The table below lists the band gap, density of states near the Fermi level and formation energy of 12 crystals that contain scandium, all calculated with PBE in VASP.

| crystal | structure | band gap (eV) | DOS within 0.2 eV of the Fermi level (states/eV per atom) | formation energy (eV/atom) |
|---|---|---|---|---|
| ScAlAs2 | I4_1/amd | 0.00 | 0.19 | -0.69 |
| Sc2Zr3Al3 | Amm2 | 0.00 | 0.88 | -0.16 |
| Li2ScVO4 | P2/m | 0.00 | 0.33 | -2.59 |
| Sc2SiPb | Pmn2_1 | 0.00 | 0.59 | -0.47 |
| ScNi2 | cubic Laves | 0.00 | 0.76 | -0.52 |
| ScGaInAs3 | I4mm | 0.00 | 0.40 | -0.42 |
| ScNbNi2 | Pm | 0.00 | 0.80 | -0.30 |
| ScHfCo2 | Heusler | 0.00 | 0.47 | -0.41 |
| ScZn3B | Pm-3m | 0.00 | 0.65 | 0.22 |
| Sc2Tl | P6_3/mmc | 0.00 | 1.45 | -0.27 |
| ScSbSe3 | Immm | 0.00 | 0.51 | -0.67 |
| Sc2PI3 | P4/mmm | 0.00 | 0.46 | -0.92 |

Of all entries, ScZn3B shows the highest formation energy (0.22 eV/atom). At the other end stands Li2ScVO4, with -2.59 eV/atom. The formation energies and densities of states near the Fermi level broadly follow each other: where the formation energy is higher, the density of states near the Fermi level is mostly higher too. One departure concerns ScGaInAs3 and ScSbSe3. The formation energy is -0.42 eV/atom for ScGaInAs3 and -0.67 eV/atom for ScSbSe3, while the density of states near the Fermi level is 0.40 states/eV per atom and 0.51 states/eV per atom respectively, so the density of states near the Fermi level of ScGaInAs3 is lower despite the higher formation energy. Band gaps calculated with PBE are usually smaller than measured ones.